**Band gap, mean nearest-neighbour distance and elastic constant C13 of crystals of three elements**

For each of 10 crystals of three elements, we calculated the band gap, mean nearest-neighbour distance and elastic constant C13 with BEEF-vdW, using VASP.

| crystal | structure | band gap (eV) | mean nearest-neighbour distance (Å) | C13 (GPa) |
|---|---|---|---|---|
| NaBeBi | P6_3/mmc | 0.7 | 2.807 | 5.9 |
| AlAgTe2 | I-42d | 1.1 | 2.713 | 33.2 |
| TlAgS2 | I-42d | 0.0 | 2.602 | 37.1 |
| LiGaS2 | I-42d | 3.0 | 2.342 | 37.4 |
| InAgS2 | I-42d | 0.5 | 2.539 | 41.8 |
| TlCuS2 | P-4m2 | 0.0 | 2.424 | 43.0 |
| Y2Sc2O | P4/mmm | 0.0 | 2.530 | 58.9 |
| HfSiS4 | I4_1/amd | 1.7 | 2.213 | 59.6 |
| Sr2SiO4 | I4/mmm | 4.2 | 2.052 | 78.9 |
| ScAuO2 | R-3m | 1.8 | 2.100 | 93.1 |

- The highest elastic constant C13 in the table, 93.1 GPa, is found for ScAuO2. At the other end, NaBeBi has the lowest elastic constant C13, 5.9 GPa.
- Sorting the table by mean nearest-neighbour distance shows the elastic constant C13 mostly decreasing as the mean nearest-neighbour distance increases.
- Compare Y2Sc2O and LiGaS2. The mean nearest-neighbour distance of Y2Sc2O (2.530 Å) is larger than that of LiGaS2 (2.342 Å), but the elastic constant C13 of Y2Sc2O (58.9 GPa) is higher than that of LiGaS2 (37.4 GPa).